Crystals that contain gallium, densities of states near the Fermi level

The 14 crystals that contain gallium in the table are listed with their densities of states near the Fermi level. These were obtained from calculations with PBE in ABINIT. The mean atomic mass requires no calculation beyond the formula.

```
crystal,structure,DOS within 0.2 eV of the Fermi level (states/eV per atom),mean atomic mass (u)
AlGa3Sb3P,P3m1,0.059,79.05
AlGa3Sb3N,P3m1,0.206,76.93
GaRu,CsCl type,0.944,85.40
GaIn3Br3,Pm-3m,0.289,93.41
AlGa3Sb3As,P3m1,0.039,84.54
Al3GaAs2N2,Fmm2,0.156,41.07
GaSbP2,P3m1,0.369,63.36
Ga2AsN,P3m1,0.145,57.09
TiGa3N4,Pm-3m,0.283,39.13
AlGaAsN,P3m1,0.105,46.41
AlGa3SbN3,P3m1,0.161,49.99
Ga3As2N,P3m1,0.104,62.17
Ce3GaBr3,Pm-3m,3.669,104.26
CaGa2Sb2,R-3m,0.071,84.61
```

In this table, the mean atomic mass and the density of states near the Fermi level show no clear relation. Series with one element going down a group: AlGa3Sb3N 0.206 states/eV per atom, AlGa3Sb3P 0.059 states/eV per atom, AlGa3Sb3As 0.039 states/eV per atom. The density of states near the Fermi level falls throughout.